Memo on work function, density of states near the Fermi level and surface energy of films with (11-20) faces

For 11 films with (11-20) faces I calculated the work function, density of states near the Fermi level and surface energy with PBEsol in Quantum ESPRESSO. The results are in the table that follows.

```
crystal           crystal structure    film  work function (eV)  DOS within 0.2 eV of the Fermi level (states/eV per atom)  surface energy (J/m²)
NbN(11-20)                  WC type  13.2 Å                4.14                                                      0.389                  3.225
RuMo(11-20)                 WC type   5.5 Å                4.44                                                      1.145                  3.047
TiAlMoC(11-20)                P-3m1   7.6 Å                3.71                                                      0.679                  2.793
YTaBe2Si2(11-20)              P-3m1   3.7 Å                4.25                                                      0.809                  2.145
TaSiC2(11-20)                  P3m1   9.6 Å                4.03                                                      0.298                  2.087
NiPd(11-20)                    R-3m   6.6 Å                4.63                                                      1.615                  2.086
Si2C(11-20)                    P3m1   8.0 Å                4.65                                                      0.197                  1.501
PtSb2(11-20)                  P-3m1   5.9 Å                4.86                                                      0.551                  0.989
CdAu(11-20)                 WC type  10.6 Å                4.41                                                      0.335                  0.823
PdS(11-20)                NiAs type   7.2 Å                5.26                                                      0.562                  0.621
CdCuSe2(11-20)                  R3m   4.0 Å                5.65                                                      0.812                  0.344
```

Of all entries, NbN(11-20) shows the highest surface energy (3.225 J/m²), while CdCuSe2(11-20) shows the lowest surface energy (0.344 J/m²). Work function and surface energy broadly move in opposite directions. Most crystals with a larger work function have a lower surface energy. One exception is RuMo(11-20): its work function is larger than that of TaSiC2(11-20) (4.44 eV against 4.03 eV), yet its surface energy is higher (3.047 J/m² against 2.087 J/m²). NbN(11-20) and TiAlMoC(11-20) are a second exception: NbN(11-20) has the larger work function (4.14 eV against 3.71 eV), yet its surface energy of 3.225 J/m² is higher than the 2.793 J/m² of TiAlMoC(11-20). A close match in work function does not mean a close match in surface energy. RuMo(11-20) (4.44 eV) and CdAu(11-20) (4.41 eV) show this, with surface energies of 3.047 J/m² and 0.823 J/m².